Calculated values of the mean nearest-neighbour distance, formation energy and minimum direct gap are given below for 9 crystals of space group Pmn2_1. They were obtained with PBE, using the unnamed plane-wave code. Unlike the other quantities, the mean atomic mass follows from the formula and is not a calculated result.

| crystal | mean nearest-neighbour distance (Å) | mean atomic mass (u) | formation energy (eV/atom) | minimum direct gap (eV) |
|---|---|---|---|---|
| CaSO4 | 1.628 | 22.7 | −2.162 | 5.9 |
| PbSO4 | 1.664 | 50.5 | −1.432 | 4.1 |
| ZrHfO4 | 2.107 | 55.6 | −3.406 | 3.8 |
| CdSO4 | 1.624 | 34.7 | −1.338 | 3.2 |
| TiWO5 | 1.807 | 44.5 | −2.457 | 1.9 |
| CdSiO3 | 1.714 | 37.7 | −1.863 | 1.8 |
| MgAg2SiS4 | 2.284 | 49.5 | −0.662 | 1.6 |
| ScCuS2 | 2.344 | 43.2 | −1.118 | 0.7 |
| HfTiNi2Sn2 | 2.577 | 96.9 | −0.572 | 0.4 |

The mean nearest-neighbour distance tends to be smaller where the minimum direct gap is larger. Comparison of PbSO4 with CdSO4 shows a departure from this pattern. The minimum direct gap of PbSO4 is larger (4.1 eV compared with 3.2 eV), whereas its mean nearest-neighbour distance is larger (1.664 Å compared with 1.624 Å). Among the crystals listed, CaSO4 has the largest minimum direct gap, at 5.9 eV, whereas the smallest minimum direct gap, 0.4 eV, belongs to HfTiNi2Sn2.